Minimum direct gap and volume per atom of crystals of space group Pnma that contain oxygen

Values of minimum direct gap and volume per atom are given for 8 crystals of space group Pnma that contain oxygen. All were obtained from r2SCAN calculations performed with GPAW.

| crystal | minimum direct gap (eV) | volume per atom (Å³) |
|---|---|---|
| Ba2SiO4 | 5.32 | 16.194 |
| LuYO3 | 5.01 | 13.479 |
| BaO2 | 4.01 | 16.888 |
| PbZrO3 | 3.12 | 14.057 |
| CaTiO3 | 2.84 | 11.214 |
| CaGeO3 | 2.80 | 10.412 |
| ZnGeO3 | 2.66 | 9.278 |
| NaSbO3 | 2.18 | 11.219 |

The table shows a tendency for the volume per atom to rise with the minimum direct gap. CaGeO3 departs from this tendency: its minimum direct gap is larger than that of NaSbO3 (2.80 eV against 2.18 eV), yet its volume per atom is smaller (10.412 Å³ against 11.219 Å³).